### Surface energy and mean nearest-neighbour distance for a set of films with (11-20) faces that contain nitrogen

Here we look at 15 films with (11-20) faces that contain nitrogen. Their surface energy and mean nearest-neighbour distance were calculated in UPET with PET-OMat-S, and the table below shows the results.

```
crystal,crystal structure,film,surface energy (J/m²),mean nearest-neighbour distance (Å)
B2PN(11-20),R3m,5.8 Å,0.0,1.57
GaInSbN(11-20),P3m1,5.8 Å,0.3,2.15
AlGaPN(11-20),P3m1,5.3 Å,0.6,1.98
CaHfPN(11-20),R3m,5.3 Å,1.0,2.25
MgGeN2(11-20),R3m,6.4 Å,1.2,1.86
InN(11-20),wurtzite,7.1 Å,1.3,2.12
AlWN2(11-20),P3m1,9.0 Å,1.5,1.89
Hf2PN(11-20),R-3m,6.8 Å,1.6,2.28
ScGaInN3(11-20),P3m1,7.9 Å,1.8,2.12
HfMoN2(11-20),P-6m2,4.4 Å,1.8,2.08
ZrHfN2(11-20),P-6m2,9.4 Å,1.9,2.18
ZrNbN2(11-20),P-6m2,7.7 Å,2.1,2.15
Hf2CrCN2(11-20),P3m1,9.5 Å,2.5,2.06
CrN(11-20),WC type,4.0 Å,2.5,1.93
TiNb3C2N2(11-20),P-6m2,7.6 Å,2.6,2.09
```

The mean nearest-neighbour distance ranges from 1.57 Å for B2PN(11-20) up to 2.28 Å for Hf2PN(11-20). Knowing the mean nearest-neighbour distance of a crystal here tells you little about its surface energy, since the two show no clear connection.